### Calculated density of states near the Fermi level, formation energy and volume per atom for crystals of three elements

The following table gives the density of states near the Fermi level, formation energy and volume per atom for 14 crystals of three elements. These values come from LDA calculations carried out in VASP 6.6.1. The mean atomic mass is not a calculated result but follows directly from the chemical formula.

| crystal | structure | mean atomic mass (u) | DOS within 0.2 eV of the Fermi level (states/eV per atom) | formation energy (eV/atom) | volume per atom (Å³) |
|---|---|---|---|---|---|
| SrRuO3 | I4/mcm | 47.34 | 0.806 | −2.2117 | 11.57 |
| Zr2TiN3 | P-3m1 | 45.39 | 0.332 | −2.1471 | 10.80 |
| Al2SeO2 | I4/mmm | 32.99 | 0.135 | −2.1468 | 12.02 |
| NdAlGe | I4_1md | 81.28 | 4.061 | −0.6143 | 21.11 |
| Pd4Si3Ge | Pm | 72.82 | 0.277 | −0.5964 | 14.63 |
| LiPt2Ge | Heusler | 117.43 | 0.545 | −0.5699 | 13.34 |
| CoNi2Si6 | Immm | 38.31 | 0.141 | −0.5495 | 12.52 |
| CaCdPb | P-62m | 119.90 | 0.190 | −0.4777 | 25.84 |
| TiTaAl4 | Amm2 | 56.12 | 0.409 | −0.3567 | 15.32 |
| AlCu2Ag | F-43m | 65.49 | 0.258 | −0.0901 | 13.08 |
| TaCuRu2 | Heusler | 111.66 | 1.181 | −0.0687 | 13.71 |
| MoSiC2 | P3m1 | 37.01 | 0.405 | 0.1850 | 11.22 |
| Co2AgMo | P4/mmm | 80.42 | 1.269 | 0.3641 | 12.44 |
| Ag2BC2 | I4/mmm | 50.11 | 0.338 | 1.2425 | 11.77 |

The volume per atom is largest for CaCdPb (25.84 Å³) and smallest for Zr2TiN3 (10.80 Å³). A larger volume per atom is, in most cases, accompanied by a higher mean atomic mass. Al2SeO2 departs from this trend. Its volume per atom is larger than that of Zr2TiN3 (12.02 Å³ against 10.80 Å³), yet its mean atomic mass is lower (32.99 u against 45.39 u). CoNi2Si6 and Ag2BC2 likewise do not follow the tendency. The volume per atom is larger for CoNi2Si6 (12.52 Å³) than for Ag2BC2 (11.77 Å³), whereas the mean atomic mass is lower for CoNi2Si6 (38.31 u) than for Ag2BC2 (50.11 u). LiPt2Ge and AlCu2Ag have nearly the same volume per atom (13.34 Å³ and 13.08 Å³) but clearly different values of the mean atomic mass (117.43 u and 65.49 u).